This entry collects maximum gap near the Fermi level and change in volume per atom of 10 point defects in crystals that contain indium, each obtained with r2SCAN in the unnamed plane-wave code.

| crystal | crystal structure | defect | max. gap near the Fermi level (eV) | change in volume (%) |
|---|---|---|---|---|
| GaInCu2O4 | Pmma | Hg-doped, cell of 32 atoms | 0.48 | 4.150 |
| AlInAsP | Pmm2 | Te-doped, cell of 32 atoms | 1.45 | 2.295 |
| Al2In5AsP6 | Imm2 | 20% Sn | 0.78 | 1.421 |
| NaSrIn3P4 | P-43m | Cd-doped, cell of 36 atoms | 0.44 | 1.354 |
| AlIn3N4 | Pm | Ge-doped, cell of 32 atoms | 0.51 | 1.020 |
| ScGaIn2O6 | R3 | Ge-doped, cell of 40 atoms | 2.82 | 0.748 |
| In3AsP2 | Imm2 | 20% Si | 0.66 | −0.183 |
| YSc3InN5 | R3m | O-doped, cell of 40 atoms | 0.89 | −0.291 |
| Ga3InAs4 | Amm2 | Zn-doped, cell of 32 atoms | 0.46 | −1.783 |
| Ga7InAs8 | Cm | C-doped, cell of 32 atoms | 0.57 | −3.781 |

Ge-doped ScGaIn2O6 has the largest maximum gap near the Fermi level in the table (2.82 eV), and Cd-doped NaSrIn3P4 has the smallest maximum gap near the Fermi level (0.44 eV). No clear link between maximum gap near the Fermi level and change in volume per atom appears among these crystals.